We calculate the shear modulus, volume per atom and bulk modulus of 8 crystals that contain gallium. We use PET-OMat-S+D3(BJ) and run the calculations in UPET. The table below shows the results.

| crystal | structure | shear modulus (GPa) | volume per atom (Å³) | bulk modulus (GPa) |
|---|---|---|---|---|
| ScAlGaN3 | P3m1 | 139.42 | 9.67 | 230.33 |
| AlGa4As5 | Cm | 39.59 | 22.92 | 67.78 |
| GaB3P2N2 | Imm2 | 30.26 | 13.96 | 56.25 |
| Al5Ga3Sb7As | P1 | 29.68 | 28.23 | 54.34 |
| Al2Ga4Se3S3 | Cm | 19.32 | 22.98 | 32.04 |
| Al2GaSe2S | Cm | 19.10 | 23.48 | 31.57 |
| Ga2Te2Se | Cc | 18.93 | 28.91 | 28.58 |
| Ga2In2TeSeS2 | P31m | 14.29 | 26.75 | 27.85 |

Sort the crystals by bulk modulus. They then stand in exactly the same order as when sorted by shear modulus. ScAlGaN3 has the highest shear modulus in the table, at 139.42 GPa. Ga2In2TeSeS2 has the lowest, at 14.29 GPa. The mean shear modulus is 17.91 GPa for the 4 crystals that contain selenium and 59.74 GPa for all others.